A comparison of band gaps in crystals that contain germanium

The table gives calculated values of the band gaps for 7 crystals that contain germanium. The calculations were done in GPAW with local orbitals with LDA. Before these calculations, the crystal structures were relaxed with r2SCAN+D3(BJ), which is another method. Unlike the other columns, the mean atomic mass was not calculated in the runs but simply worked out from the formula. Calculations of this kind say nothing about whether all of these crystals can be made, and a few of them are known only on paper.

| crystal | band gap (eV) | mean atomic mass (u) |
|---|---|---|
| GeS2 (Ibam) | 1.6 | 46 |
| GeSnSe2S2 (P1) | 1.4 | 69 |
| Al2Ge4O11 (P-1) | 2.2 | 31 |
| GeSeS (Pc) | 1.4 | 61 |
| GeF4 (C2/c) | 5.5 | 30 |
| Ge3SnSe4S4 (P1) | 1.3 | 65 |
| GeSn3Se4S4 (P1) | 1.4 | 73 |

Crystals with a higher mean atomic mass mostly have a smaller band gap, although this is a tendency and not a strict rule. GeSn3Se4S4 departs from this tendency: its mean atomic mass is higher than that of Ge3SnSe4S4 (73 u against 65 u), yet its band gap is larger (1.4 eV against 1.3 eV). The largest band gap is found for GeF4 and the smallest for Ge3SnSe4S4, with values of 5.5 eV and 1.3 eV.